### Calculated net spin moment per atom and Fermi velocity of crystals of three elements

Calculations with vdW-DF-cx in SIESTA gave the net spin moment per atom and Fermi velocity shown here. The table contains 17 crystals of three elements. The structures used here come from an earlier relaxation with PBEsol. The mean atomic mass follows directly from the formula of each crystal.

```
crystal  structure  net moment per atom (μB)  mean Fermi velocity (×10⁵ m/s)  mean atomic mass (u)
Co2CuAg         Cm                     0.780                           2.888                    72
Co2RhIr       P3m1                     0.814                           3.506                   103
ZnCo2Ge    Heusler                     0.027                           2.603                    64
Co2RhRu       P3m1                     0.725                           3.620                    80
Fe2CoNi    Heusler                     1.963                           2.002                    57
FeCo2Ge    Heusler                     1.334                           2.338                    62
Co2NiRh       P3m1                     1.135                           2.743                    70
MnAlFe2    Heusler                     0.513                           1.087                    48
Fe2NiCu       R-3m                     1.357                           3.306                    58
Mn2CoGe      F-43m                     0.750                           1.260                    60
Co2RhMo       P3m1                     0.610                           3.183                    79
Co2MoGe    Heusler                     0.456                           1.636                    72
VCrSe2       P-3m1                     1.310                           2.436                    65
GaFe2Au     P4/mmm                     1.212                           2.835                    95
NaNiO2        C2/m                     0.250                           1.420                    28
CoNiRu        P3m1                     0.511                           2.994                    73
Al2FeIr    Heusler                     0.053                           3.967                    76
```

The Fermi velocity mostly rises with the mean atomic mass. Crystals with a higher mean atomic mass usually show a higher Fermi velocity. Against the trend, the Fermi velocity of Co2MoGe is lower than that of Fe2NiCu, at 1.636 ×10⁵ m/s against 3.306 ×10⁵ m/s. This holds although the mean atomic mass of Co2MoGe is higher, at 72 u against 58 u. The highest Fermi velocity in the table belongs to Al2FeIr, at 3.967 ×10⁵ m/s. The lowest belongs to MnAlFe2, at 1.087 ×10⁵ m/s. The mean atomic mass is almost equal for Fe2CoNi (57 u) and Fe2NiCu (58 u). The Fermi velocity is 2.002 ×10⁵ m/s for Fe2CoNi and 3.306 ×10⁵ m/s for Fe2NiCu. Split the table by whether the crystals contain rhodium. The 4 that do have a mean Fermi velocity of 3.263 ×10⁵ m/s. The others average 2.367 ×10⁵ m/s.